## Formation energy, volume per atom and density across crystals of space group P6_3/mmc

The table lists the formation energy, volume per atom and density of 11 crystals of space group P6_3/mmc, calculated with LDA in VASP 6.6.1.

```
crystal,formation energy (eV/atom),volume per atom (Å³),density (g/cm³)
RuB2,-0.304,8.6,7.87
Cr2AlC,-0.238,10.5,5.63
ScMn2,-0.199,12.9,6.63
ZnPd3,-0.296,13.9,11.49
Nb2Al3Ni,-0.529,14.3,6.30
Al3Pt,-0.513,15.5,7.37
Mg2PtSi,-0.669,16.4,6.89
RuSi,0.033,16.4,6.52
NbSe2,-0.904,20.3,6.85
MgTe,-0.779,30.5,4.14
SmTe,-1.411,38.9,5.93
```

In this set, the volume per atom is largest for SmTe (38.9 Å³) and smallest for RuB2 (8.6 Å³). Broadly, a larger volume per atom goes with a lower formation energy in this set. RuSi runs against this trend: its volume per atom is larger than that of RuB2 (16.4 Å³ against 8.6 Å³), yet its formation energy, at 0.033 eV/atom, is higher than the -0.304 eV/atom of RuB2.